# Results for crystals of space group R3m: volume per atom and density

For 14 crystals of space group R3m, the table gives the volume per atom and density calculated with PBE in GPAW 26.7.0. Unlike the other columns, the mean atomic mass comes directly from the formula.

```
crystal      volume per atom (Å³)  mean atomic mass (u)  density (g/cm³)
LiAlSe2                     23.80                    48            3.347
LiCuHBr                     17.27                    38            3.640
CaTiO3                      11.95                    27            3.778
Li4Ga3InSe8                 24.93                    61            4.094
AlGa3As3P                   23.19                    61            4.404
Si2Ge3C3                    14.10                    39            4.564
Li2MgGe2Pb                  22.59                    65            4.786
K2TaNbO6                    13.20                    45            5.637
CdSnBiP                     32.28                   118            6.058
Ge3Pb                       28.45                   106            6.203
SnTe                        32.72                   123            6.251
Al3In2Bi5                   35.78                   136            6.291
KTaO3                       13.08                    54            6.804
In2Cu                       21.52                    98            7.541
```

The table shows a tendency for a higher mean atomic mass to go along with a higher density. Not every pair follows this. For CdSnBiP, the mean atomic mass is higher than for KTaO3 (118 u against 54 u), but the density is lower (6.058 g/cm³ against 6.804 g/cm³). The lower density of CdSnBiP compared with KTaO3, despite its heavier atoms, follows from its larger volume per atom: 32.28 Å³ for CdSnBiP and 13.08 Å³ for KTaO3. Density being mean atomic mass over volume per atom, the extra room outweighs the extra mass. The 4 crystals that contain lithium have a mean density of 3.967 g/cm³, the others one of 5.753 g/cm³. Of all entries, In2Cu has the highest density, at 7.541 g/cm³, and LiAlSe2 the lowest, at 3.347 g/cm³.